This table gathers calculated values of the change in volume per atom, distance to the site's neighbours, maximum gap near the Fermi level and substitution energy for 11 point defects in crystals that contain gallium. All of them come from PBE calculations run in VASP 6.6.1.

```
crystal    crystal structure                                                              defect  change in volume (%)  mean distance to neighbours (Å)  max. gap near the Fermi level (eV)  substitution energy (eV)
ScGaN2                  R-3m  Al-doped, +1% biaxial strain in the (0001) plane, cell of 28 atoms                  -0.3                             2.14                                 1.4                     -2.13
MgAlGaO4                Imma                                          Na-doped, cell of 28 atoms                   2.4                             2.13                                 3.4                      4.58
Ga2InN3                   R3                                          Al-doped, cell of 24 atoms                  -3.6                             1.91                                 1.0                     -3.26
AlGaCu2S4                I-4                                          Ge-doped, cell of 32 atoms                   1.4                             2.44                                 0.4                      2.68
BaLaGaO4          P2_12_12_1                                          Al-doped, cell of 28 atoms                  -0.8                             1.79                                 4.0                     -2.82
GaInP2                 P-4m2                                          Sn-doped, cell of 32 atoms                   1.0                             2.57                                 0.6                      1.17
AlGaPN                   R3m                                          Sn-doped, cell of 28 atoms                   2.7                             2.34                                 0.3                      0.84
GaP              zinc blende                                          Zn-doped, cell of 32 atoms                  -0.2                             2.37                                 1.5                      0.84
AlGaIn2O6              P-6m2                                          Hg-doped, cell of 30 atoms                   1.2                             2.33                                 1.1                      4.69
Sc2GaN3                P-3m1                                          Sn-doped, cell of 24 atoms                   2.0                             2.22                                 0.9                      1.24
AlGa2InO6                 R3                                          Pb-doped, cell of 40 atoms                   1.4                             2.34                                 1.2                      2.56
```

Across the table, crystals with a larger change in volume per atom mostly have a higher substitution energy as well, although the link is not strict. One exception is Sn-doped AlGaPN compared with Hg-doped AlGaIn2O6. Although the change in volume per atom of Sn-doped AlGaPN is larger, at 2.7 % against 1.2 %, its substitution energy of 0.84 eV is lower than the 4.69 eV of Hg-doped AlGaIn2O6. Looking at the substitution energy column, Hg-doped AlGaIn2O6 stands at the top with 4.69 eV, whereas Al-doped Ga2InN3, at -3.26 eV, has the lowest substitution energy of the table.

Each defect is neutral, and its energy is for atoms exchanged with the pure elements.